We take 7 crystals that contain phosphorus and compare their shear modulus and Poisson's ratio, calculated with revPBE+D3(BJ) using SIESTA.

| crystal | structure | shear modulus (GPa) | Poisson's ratio |
|---|---|---|---|
| In4As3P | P-43m | 25.79 | 0.31 |
| In3SbAsP | Imm2 | 23.97 | 0.31 |
| In2AsP | P-4m2 | 27.94 | 0.30 |
| InP | zinc blende | 30.67 | 0.30 |
| Ga3SbAsP | Imm2 | 40.86 | 0.26 |
| In4SbP3 | P-43m | 26.18 | 0.31 |
| In4AsP3 | P-43m | 28.80 | 0.30 |

The highest shear modulus belongs to Ga3SbAsP, at 40.86 GPa, and the lowest shear modulus to In3SbAsP, at 23.97 GPa. On the whole, the crystals with a higher shear modulus are the ones with a lower Poisson's ratio.